# Mean nearest-neighbour distance and band gap of crystals of space group P4mm

Using VASP at the PBE+D3 level, we obtained the mean nearest-neighbour distance and band gap of 9 crystals of space group P4mm, as listed below. Unlike the other columns, the mean atomic mass is obtained from the formula rather than from the calculations.

| crystal | mean atomic mass (u) | mean nearest-neighbour distance (Å) | band gap (eV) |
|---|---|---|---|
| BaSnO2 | 72.01 | 2.351 | 0.93 |
| Cu2TeS | 71.69 | 2.378 | 0.00 |
| ZnCu | 64.46 | 2.512 | 0.00 |
| NaBiCl2F2 | 56.81 | 2.558 | 2.83 |
| MgCu | 43.93 | 2.615 | 0.00 |
| CdCu | 87.98 | 2.652 | 0.00 |
| NaBiBr2F2 | 71.63 | 2.652 | 1.66 |
| CaIn2Si2 | 65.18 | 2.781 | 0.00 |
| Cs2Sn2Br3Cl3 | 84.93 | 3.053 | 0.54 |

The mean nearest-neighbour distance ranges from 2.351 Å for BaSnO2 to 3.053 Å for Cs2Sn2Br3Cl3. In the present data, mean nearest-neighbour distance and mean atomic mass vary largely independently of each other.